For 8 films that contain tin we have calculated the mean nearest-neighbour distance and surface energy with PET-OMat-S, using UPET 0.3.1, and the results are collected in the following table.

| crystal | crystal structure | film | mean nearest-neighbour distance (Å) | surface energy (J/m²) |
|---|---|---|---|---|
| Ge2SnTe2S(010) | Cm | 4.2 Å | 2.673 | 0.18 |
| Sn2SeS3(110) | Imm2 | 15.7 Å | 2.591 | 0.26 |
| AuSn(110) | P4/mmm | 14.6 Å | 3.027 | 0.39 |
| CdSnAs2(110) | I-42d | 4.3 Å | 2.596 | 0.39 |
| NaSnP(11-20) | P6_3mc | 7.9 Å | 2.658 | 0.49 |
| ZnSnP2(110) | I-42d | 4.0 Å | 2.392 | 0.57 |
| MnNi2Sn(110) | Heusler | 4.2 Å | 2.514 | 1.25 |
| VCo2Sn(110) | Heusler | 6.3 Å | 2.494 | 1.50 |

Of all the crystals in the table, AuSn(110) has the largest mean nearest-neighbour distance, 3.027 Å, and ZnSnP2(110) the smallest, 2.392 Å. On the whole, the mean nearest-neighbour distance is smaller where the surface energy is higher. This is a tendency, not a strict law. NaSnP(11-20) is an exception: its surface energy is higher than that of Sn2SeS3(110) (0.49 J/m² against 0.26 J/m²), yet its mean nearest-neighbour distance is larger, 2.658 Å against 2.591 Å.